# Volume per atom, bulk modulus and elastic constant C11 of crystals with the cubic Laves structure

For 9 crystals with the cubic Laves structure, the table reports the volume per atom, bulk modulus and elastic constant C11, computed at the PET-OMat-S level in UPET 0.3.1.

| crystal | volume per atom (Å³) | bulk modulus (GPa) | C11 (GPa) |
|---|---|---|---|
| CsBi2 | 39.628 | 30.33 | 50.79 |
| RbBi2 | 38.008 | 30.77 | 47.08 |
| Ga2Pb | 23.923 | 37.36 | 39.21 |
| ThFe2 | 16.695 | 69.08 | 81.95 |
| Ti2Ta | 17.378 | 117.50 | 148.78 |
| NaPt2 | 18.148 | 119.74 | 178.09 |
| TaNb2 | 18.899 | 178.21 | 215.57 |
| NbCo2 | 12.646 | 202.25 | 325.13 |
| ThOs2 | 19.259 | 204.18 | 216.93 |

Of the crystals listed, NbCo2 has the highest elastic constant C11 (325.13 GPa) and Ga2Pb the lowest (39.21 GPa). As a tendency, the bulk modulus is higher for crystals whose elastic constant C11 is higher. One case that departs from this is CsBi2, whose elastic constant C11 of 50.79 GPa exceeds the 39.21 GPa of Ga2Pb, while its bulk modulus of 30.33 GPa is lower than the 37.36 GPa of Ga2Pb.